Computed refractive index and minimum direct gap, crystals that contain titanium

I ran PBE calculations in Quantum ESPRESSO for 6 crystals that contain titanium and collected their refractive index and minimum direct gap in the table below. Structure relaxation was done earlier, with LDA. Unlike the other columns, the mean atomic mass follows directly from the formula.

```
crystal	structure	mean atomic mass (u)	long-wavelength refractive index	minimum direct gap (eV)
TiO2	P4_2/mnm	26.6	2.781	1.93
PbTiO3	P4mm	60.6	2.720	1.93
BaTiO3	P4mm	46.6	2.520	2.14
SrTiO3	P4mm	36.7	2.487	2.28
CaTiO3	P4mm	27.2	2.352	2.86
TiO2	Fd-3m	26.6	1.781	3.44
```

The minimum direct gap drops steadily down the group: CaTiO3 2.86 eV, SrTiO3 2.28 eV, BaTiO3 2.14 eV. On the whole, the refractive index is lower where the minimum direct gap is larger.